Computed outward shift of the neighbours, maximum gap near the Fermi level and maximum shift of a host atom for point defects in crystals that contain tantalum

Calculations with PBEsol in GPAW gave the outward shift of the neighbours, maximum gap near the Fermi level and maximum shift of a host atom of 6 point defects in crystals that contain tantalum, which are collected in the table below.

| crystal | crystal structure | defect | mean outward shift of neighbours (Å) | max. gap near the Fermi level (eV) | max. shift of a host atom (Å) |
|---|---|---|---|---|---|
| TaCu3S4 | P-43m | Ta vacancy, cell of 31 atoms | -0.1 | 1.34 | 0.16 |
| TaNb2VO10 | P-4 | V-on-Nb antisite, cell of 28 atoms | -0.1 | 1.57 | 0.21 |
| TaNbCu6Te8 | P-42m | Cu vacancy (site 1 of 3), cell of 31 atoms | -0.1 | 0.82 | 0.06 |
| YScTa2O8 | P2 | O vacancy (next to 2 Ta and 1 Y), cell of 23 atoms | 0.0 | 2.51 | 0.11 |
| TaNbO5 | Pmc2_1 | Ta-on-Nb antisite, cell of 28 atoms | 0.0 | 2.81 | 0.02 |
| Na3TaS4 | P-43m | S vacancy, cell of 31 atoms | 0.3 | 1.76 | 0.28 |

The maximum gap near the Fermi level ranged from 0.82 eV for the Cu vacancy in TaNbCu6Te8 to 2.81 eV for the Ta-on-Nb antisite in TaNbO5. Crystals with a larger maximum gap near the Fermi level tended to have a larger outward shift of the neighbours as well. This tendency did not hold for the Ta-on-Nb antisite in TaNbO5 and the S vacancy in Na3TaS4. Although the Ta-on-Nb antisite in TaNbO5 had the larger maximum gap near the Fermi level (2.81 eV against 1.76 eV), its outward shift of the neighbours of 0.0 Å was smaller than the 0.3 Å of the S vacancy in Na3TaS4. For the 3 crystals in the table that contain oxygen, the maximum gap near the Fermi level averaged 2.30 eV. The remaining crystals averaged 1.31 eV.